Table 1 gives calculated values of minimum optical phonon frequency, elastic constant C13 and elastic constant C33 for 6 crystals that contain titanium. The calculations used SevenNet-l3i5 and were run in SevenNet. Unlike the other columns, the mean atomic mass comes from the formula alone.

```
crystal     structure  min. optical phonon at Γ (cm⁻¹)  mean atomic mass (u)  C13 (GPa)  C33 (GPa)
Ti2VCN2          P3m1                           158.14                    31      228.7      475.4
Hf4TiC5          R-3m                            78.00                    82      135.3      437.5
BaSr2Ti3O9      P-3m1                          -163.69                    40       95.6      299.9
TiPbN2          P-6m2                          -354.41                    71      121.0      298.5
Ti3V3Al2C4       P3m1                            53.55                    33       98.6      239.5
Sr2HfTiO6        P4mm                          -192.08                    50       81.0      194.7
```

Crystals with a higher minimum optical phonon frequency tend to have a higher elastic constant C33. A counterexample is found in Ti3V3Al2C4 and BaSr2Ti3O9. With 53.55 cm⁻¹ against -163.69 cm⁻¹, Ti3V3Al2C4 has the higher minimum optical phonon frequency. With 239.5 GPa against 299.9 GPa, its elastic constant C33 is still lower than that of BaSr2Ti3O9. In the table, a negative phonon frequency denotes an imaginary frequency. Such a frequency shows that the structure is not stable in this form.